### Calculated surface energy, work function and density of states near the Fermi level of films that contain nitrogen

For 9 films that contain nitrogen, the table gives the surface energy, work function and density of states near the Fermi level as calculated with PBEsol in GPAW.

| crystal | crystal structure | film | surface energy (J/m²) | work function (eV) | DOS within 0.2 eV of the Fermi level (states/eV per atom) |
|---|---|---|---|---|---|
| Na3N(11-20) | P6/mmm | 8.9 Å | 0.290 | 2.265 | 0.3 |
| TaNb2CN2(110) | I4mm | 8.8 Å | 1.469 | 3.433 | 0.4 |
| Hf6CN5(100) | C2/m | 20.3 Å | 1.557 | 2.300 | 0.3 |
| Hf3C2N(001) | I4/mmm | 13.7 Å | 2.027 | 3.273 | 0.2 |
| Zr2AlN(10-10) | P6_3/mmc | 5.6 Å | 2.187 | 4.097 | 0.8 |
| Hf4Al2CN(11-20) | P-3m1 | 6.4 Å | 2.346 | 3.332 | 0.6 |
| ZrNbN2(11-20) | P-6m2 | 9.1 Å | 2.702 | 3.836 | 0.6 |
| NbAlN2(11-20) | R-3m | 4.3 Å | 2.962 | 3.966 | 0.4 |
| Ta3CN2(010) | Amm2 | 9.1 Å | 3.524 | 4.483 | 0.5 |

In most cases, where the work function is larger, the surface energy is higher too. TaNb2CN2(110) and Hf3C2N(001) go against this tendency: TaNb2CN2(110) has the larger work function of the two (3.433 eV against 3.273 eV), yet its surface energy, 1.469 J/m², is lower than that of Hf3C2N(001), 2.027 J/m². The 3 crystals that contain hafnium have a mean work function of 2.968 eV, the others one of 3.680 eV.